This report covers 16 films that contain sulfur. Their mean nearest-neighbour distance and surface energy were obtained from PET-OMAD-S calculations carried out with UPET.

| crystal | crystal structure | film | mean nearest-neighbour distance (Å) | surface energy (J/m²) |
|---|---|---|---|---|
| ZnS(110) | zinc blende | 15.1 Å | 2.289 | 0.51 |
| CdHgSeS(11-20) | R3m | 4.3 Å | 2.489 | 0.23 |
| TiS(11-20) | WC type | 9.7 Å | 2.408 | 1.77 |
| InTlS2(11-20) | P6_3/mmc | 7.7 Å | 2.656 | 0.34 |
| InCuTeS(11-20) | R3m | 8.4 Å | 2.396 | 0.28 |
| NaYS2(11-20) | R-3m | 8.0 Å | 2.644 | 0.86 |
| SnS(110) | Pnma | 7.5 Å | 2.603 | 0.37 |
| Pb2SeS(11-20) | R-3m | 8.5 Å | 2.767 | 0.34 |
| MgCd3Te2S2(11-20) | R3m | 10.8 Å | 2.573 | 0.26 |
| SrS(001) | rock salt | 8.9 Å | 2.953 | 0.43 |
| IrSbS(100) | Pmn2_1 | 7.7 Å | 2.355 | 1.43 |
| Cd2SeS(100) | Pmn2_1 | 8.3 Å | 2.503 | 0.33 |
| Zn5SeS4(010) | Cm | 7.7 Å | 2.280 | 0.47 |
| Zn2Cd3Se2S3(11-20) | R3m | 6.1 Å | 2.377 | 0.43 |
| Cd3Se2S(100) | I-4m2 | 4.3 Å | 2.507 | 0.31 |
| ZnHgSeS(11-20) | P3m1 | 8.0 Å | 2.377 | 0.15 |

In this table the mean nearest-neighbour distance and the surface energy show no clear relation to each other. Sorted from the highest surface energy to the lowest surface energy, the list starts with TiS(11-20) at 1.77 J/m² and ends with ZnHgSeS(11-20) at 0.15 J/m².